This table holds calculated elastic constant C12, elastic constant C44, transverse speed of sound and band gap for 10 crystals that contain sodium. The method was PBEsol, and the program VASP.

```
crystal            structure  C12 (GPa)  C44 (GPa)  transverse speed of sound (km/s)  band gap (eV)
Na2Pt               P6_3/mmc         39          6                             1.277          0.000
NaPt2S3                 R-3m         37          7                             1.575          1.013
NaScCdHg                P4mm         36         30                             1.653          0.000
Na4TlBrCl4              R-3m         14         17                             1.909          3.408
NaCdF3      cubic perovskite         32          9                             2.201          2.469
NaHF2                   R-3m         19          6                             2.226          6.896
NaYSe2                  R-3m         24         24                             2.434          1.713
NaLaS2                  R-3m         30         21                             2.556          2.454
NaSbN2                 I-42d         36         50                             2.611          1.249
NaCrS2                 P-3m1         43         31                             3.413          0.901
```

A higher elastic constant C12 mostly goes together with a smaller band gap in this table. Against the tendency, NaCdF3 shows a higher elastic constant C12 than NaYSe2 (32 GPa against 24 GPa) together with a larger band gap (2.469 eV against 1.713 eV).